This brief covers 7 crystals of space group P-4m2 that contain phosphorus. For each, it gives lattice parameter a and elastic constant C13. The values come from MACE-MPA-0+D3(BJ) calculations run in MACE 0.3.16.

```
crystal,a (Å),C13 (GPa)
Al3BP2N2,3.2298,107.39
AlBP2,3.3758,72.11
GaAlP2,3.8563,75.24
Al2GaInP4,3.9352,73.69
AlInP2,4.0152,74.93
GaIn3As2P2,4.1406,56.26
In2SbP,4.3921,45.81
```

The trend is negative. A larger lattice parameter a usually comes with a lower elastic constant C13. Compare AlInP2 with AlBP2. The lattice parameter a of AlInP2 is larger, at 4.0152 Å against 3.3758 Å. The elastic constant C13 of AlInP2 is higher, at 74.93 GPa against 72.11 GPa. This breaks the trend. Of the crystals listed, 4 contain indium. On average, their lattice parameter a is 4.1208 Å. For the others it is 3.4873 Å. For lattice parameter a, In2SbP leads with 4.3921 Å. Al3BP2N2 comes last with 3.2298 Å.